# Crystals that contain oxygen: transverse speed of sound and volume per atom

The following table gives the transverse speed of sound and volume per atom for 18 crystals that contain oxygen. Every entry is the result of a SevenNet-0 calculation performed with SevenNet.

| crystal | transverse speed of sound (km/s) | volume per atom (Å³) |
|---|---|---|
| TaNbB2O8 (Pmma) | 4.7 | 9.2 |
| TiTaO4 (P2_1/c) | 3.2 | 11.5 |
| Hf3VO8 (Cm) | 2.5 | 14.1 |
| Ba4TiTa2FeO12 (I4/mmm) | 3.1 | 14.1 |
| LuTaO4 (Pc) | 2.5 | 12.3 |
| Ti4TeO3 (P-6m2) | 2.1 | 12.5 |
| AlIn3O6 (R-3) | 3.0 | 12.1 |
| CdCu2SiO4 (Pmn2_1) | 2.1 | 12.4 |
| Ag2HgSiTeSe2O (Cm) | 1.2 | 25.8 |
| MgSiO3 (R-3) | 5.5 | 9.1 |
| LuScSi2O7 (C2/c) | 3.7 | 12.3 |
| Na6Li2HfO6 (P1) | 3.0 | 12.5 |
| Ag3AsO3 (R3c) | 1.6 | 14.5 |
| LiInO (P4/mmm) | 2.3 | 13.9 |
| Hf3NbO8 (Cmmm) | 3.2 | 10.9 |
| BaSrO4 (C2/m) | 1.7 | 20.0 |
| Ba2ZrRuO6 (Fm-3m) | 3.3 | 14.3 |
| Zr2TiSiO8 (I-4) | 3.1 | 10.6 |

No crystal in the table exceeds MgSiO3 in transverse speed of sound (5.5 km/s), and none falls below Ag2HgSiTeSe2O (1.2 km/s). There is a tendency, though not a strict one, for the transverse speed of sound to decrease as the volume per atom increases. A counterexample: Ba2ZrRuO6 (volume per atom 14.3 Å³, transverse speed of sound 3.3 km/s) and LuTaO4 (volume per atom 12.3 Å³, transverse speed of sound 2.5 km/s). The volume per atom of Ba2ZrRuO6 is larger, yet its transverse speed of sound is higher.